### Computed change in volume per atom and substitution energy for titanium-doped crystals

The table that follows reports the change in volume per atom and substitution energy of 6 titanium-doped crystals, each calculated with LDA in CP2K 2026.2.

```
crystal  crystal structure                                                              defect  change in volume (%)  substitution energy (eV)
GeSn3O8                 P2                                          Ti-doped, cell of 24 atoms                 -1.84                      -4.7
SnO2              I4_1/amd                                          Ti-doped, cell of 30 atoms                 -1.53                      -4.6
BiIO                P4/nmm                                          Ti-doped, cell of 24 atoms                 -2.25                      -2.7
Sn2SeS3               P3m1  Ti-doped, +1% biaxial strain in the (0001) plane, cell of 24 atoms                 -1.53                      -2.1
CdGeP2               I-42d                                          Ti-doped, cell of 32 atoms                 -0.60                       0.0
CaF2              fluorite                                          Ti-doped, cell of 48 atoms                 -1.25                       4.0
```

The substitution energy and the change in volume per atom largely move together, so a higher substitution energy mostly comes with a larger change in volume per atom. An exception is Ti-doped BiIO: its substitution energy is higher than that of Ti-doped GeSn3O8 (-2.7 eV against -4.7 eV), yet its change in volume per atom is smaller (-2.25 % against -1.84 %). Of the entries, 3 crystals contain oxygen, and their mean change in volume per atom is -1.87 %, whereas the remaining crystals average -1.13 %.